Below are 6 elemental crystals with their basal-plane thermal expansion coefficient at 300 K and Poisson's ratio, each calculated with r2SCAN using VASP 6.6.1.

<table>
<tr><th>crystal</th><th>structure</th><th>basal-plane thermal expansion coefficient at 300 K (×10⁻⁶/K)</th><th>Poisson's ratio</th></tr>
<tr><td>Te</td><td>P3_121</td><td>48</td><td>0.22</td></tr>
<tr><td>Ru</td><td>hcp</td><td>5</td><td>0.24</td></tr>
<tr><td>Ir</td><td>R-3m</td><td>6</td><td>0.29</td></tr>
<tr><td>Rh</td><td>P6_3/mmc</td><td>8</td><td>0.28</td></tr>
<tr><td>Rh</td><td>R-3m</td><td>8</td><td>0.30</td></tr>
<tr><td>Ir</td><td>hcp</td><td>7</td><td>0.32</td></tr>
</table>

Of all the crystals listed, Te has the largest basal-plane thermal expansion coefficient at 300 K (48 ×10⁻⁶/K) and Ru the smallest (5 ×10⁻⁶/K). Knowing the Poisson's ratio of a crystal here tells you little about its basal-plane thermal expansion coefficient at 300 K.